Net spin moments per atom for a set of crystals that contain strontium

For 8 crystals that contain strontium, we calculated net spin moments per atom with r2SCAN, using VASP. The results are given in the following table. Before these calculations, all structures were relaxed with PBE+U. The mean atomic mass requires no calculation of the crystal. It is obtained from the formula alone.

```
crystal      structure  net moment per atom (μB)  mean atomic mass (u)
Sr3InNiO6         R-3c                      0.09                  48.4
SrVCr2O7          Pmmn                      0.45                  32.2
SrLuNi2O5         Pmma                      0.33                  51.1
SrScCrO4          Pnma                      0.00                  35.5
Sr3Ti2CrO9        Cmmm                      0.13                  37.0
Cs2SrV4O12      P4/mmm                      0.00                  39.4
SrFe2F7             C2                      0.00                  33.2
Sr4MnRe2O12        R3m                      0.26                  51.0
```

For these crystals, knowing the mean atomic mass says little about the net spin moment per atom.

Calculations of this kind do not show whether all of these crystals can be made, and some of them exist only on paper.